This data set contains 12 crystals that contain gallium. For each, VASP 6.6.1 with PBEsol provides the calculated density and formation energy.

| crystal | structure | density (g/cm³) | formation energy (eV/atom) |
|---|---|---|---|
| GaB5P6 | P31m | 3.4 | -0.3254 |
| Al3GaIn2As6 | Cm | 4.7 | -0.3183 |
| Al3Ga5C6 | Pm | 5.0 | 0.2777 |
| Al2GaIn5Sb5P3 | Pm | 5.0 | -0.1083 |
| Ga2In2SbAsP2 | P1 | 5.1 | -0.1918 |
| AlGa3As2N2 | Pm | 5.3 | -0.3745 |
| AlGa2BSb4 | Cm | 5.3 | 0.0983 |
| GaIn3As4 | Pmm2 | 5.5 | -0.2117 |
| YSc2Ga2N5 | I4mm | 5.6 | -1.1552 |
| Al2Ga2Bi2SbP | C2 | 5.7 | -0.0618 |
| AlGaInN3 | P4mm | 6.4 | -0.3411 |
| GaFe2Pt | F-43m | 12.2 | -0.2594 |

The formation energy and the density show no clear relation in this table.